**Crystals that contain sulfur and their calculated minimum direct gaps**

Calculated values of the minimum direct gaps for 16 crystals that contain sulfur are summarized below. The calculations used HSE06 as implemented in VASP 6.6.1. All structures used here were relaxed beforehand with PBEsol. The mean atomic mass in the table is not a result of the calculations but follows directly from the formula.

| crystal | structure | minimum direct gap (eV) | mean atomic mass (u) |
|---|---|---|---|
| SnPb4S5 | R-3m | 0.489 | 110.78 |
| MgPb2Se2S | Cmc2_1 | 1.641 | 104.78 |
| Cd4Hg2Se3S3 | P3m1 | 0.828 | 98.66 |
| Cd2SeS | R3m | 1.710 | 83.96 |
| HfSO | P2_13 | 4.764 | 75.52 |
| MgHgS2 | P3m1 | 1.795 | 72.25 |
| CdS | rock salt | 3.021 | 72.23 |
| SbS2 | C2/c | 1.308 | 61.96 |
| CuInS2 | P6_3/mmc | 2.126 | 60.62 |
| ZnIn2S4 | spinel | 2.608 | 60.47 |
| Ca2SeS | P-6m2 | 3.776 | 47.80 |
| GeS2 | I-42d | 3.788 | 45.58 |
| Mg5Cd3S8 | P-4 | 3.591 | 44.70 |
| AlCuS2 | I-42d | 3.123 | 38.66 |
| Al2S3 | Cc | 4.090 | 30.03 |
| Na2LiS3 | Amm2 | 2.768 | 24.85 |

- The largest minimum direct gap in the table belongs to HfSO (4.764 eV), and the smallest to SnPb4S5 (0.489 eV).
- A higher mean atomic mass is mostly accompanied by a smaller minimum direct gap in this set, though not in every case.
- An example that departs from the trend is HfSO. Its mean atomic mass of 75.52 u lies above the 24.85 u of Na2LiS3, yet its minimum direct gap is larger: 4.764 eV against 2.768 eV.